Table of mean nearest-neighbour distance, density and lattice parameter c: crystals of space group R-3c that contain oxygen

UPET calculations with PET-OMAD-S+D3(BJ) gave the mean nearest-neighbour distance, density and lattice parameter c of the 9 crystals of space group R-3c that contain oxygen set out in the table. Unlike the other columns, the mean atomic mass is not a computed quantity but follows from the formula.

```
crystal,mean nearest-neighbour distance (Å),density (g/cm³),mean atomic mass (u),c (Å)
TaAgO3,2.053,9.53,67.36,13.699
Rh2O3,2.010,8.21,50.76,13.732
In2O3,2.121,7.33,55.53,14.424
LaGaO3,2.058,7.30,51.33,13.317
Ga2O3,1.922,6.50,37.49,13.370
Y2O3,2.208,5.36,45.16,14.819
Al2O3,1.853,4.01,20.39,12.947
NaNO3,1.478,2.34,17.00,16.108
CO2,1.169,1.64,14.67,12.330
```

The highest density in the table belongs to TaAgO3 (9.53 g/cm³), and the lowest to CO2 (1.64 g/cm³). Taken across the table, the crystals with the higher density mostly show the higher mean atomic mass too. It does not hold for Rh2O3 against In2O3: density 8.21 g/cm³ against 7.33 g/cm³, but mean atomic mass 50.76 u against 55.53 u, so the mean atomic mass of Rh2O3 is lower. Volume per atom explains it: 12.572 Å³ for In2O3 and 10.265 Å³ for Rh2O3. That difference outweighs the heavier atoms of In2O3, so In2O3 ends up the less dense of the two. The density climbs steadily down the group in Al2O3 4.01 g/cm³, Ga2O3 6.50 g/cm³, In2O3 7.33 g/cm³, the rest of the formula staying the same.